Notes on crystals that contain oxygen: Fermi velocity and density of states near the Fermi level

Calculations with r2SCAN+rVV10 in VASP 6.6.1 give the Fermi velocity and density of states near the Fermi level of 6 crystals that contain oxygen. The table collects the results. A prior relaxation with r2SCAN provided the crystal structures. Unlike the other columns, the mean atomic mass requires no calculation. The formula determines it.

| crystal | mean atomic mass (u) | mean Fermi velocity (×10⁵ m/s) | DOS within 0.2 eV of the Fermi level (states/eV per atom) |
|---|---|---|---|
| ZnCuO2 (P3m1) | 40 | 2.2 | 0.666 |
| NbGaO2 (R-3m) | 49 | 5.6 | 0.357 |
| TaGaO2 (R-3m) | 71 | 6.9 | 0.329 |
| ZnPdO2 (R-3m) | 51 | 3.8 | 0.660 |
| VGaO2 (R-3m) | 38 | 3.0 | 0.649 |
| NbVCO (R3m) | 43 | 4.6 | 0.435 |

An inverse trend is visible. Crystals with a higher density of states near the Fermi level mostly show a lower Fermi velocity. Compare ZnPdO2 and VGaO2. The density of states near the Fermi level of ZnPdO2 is higher, at 0.660 states/eV per atom against 0.649 states/eV per atom. Yet its Fermi velocity is higher: 3.8 ×10⁵ m/s against 3.0 ×10⁵ m/s.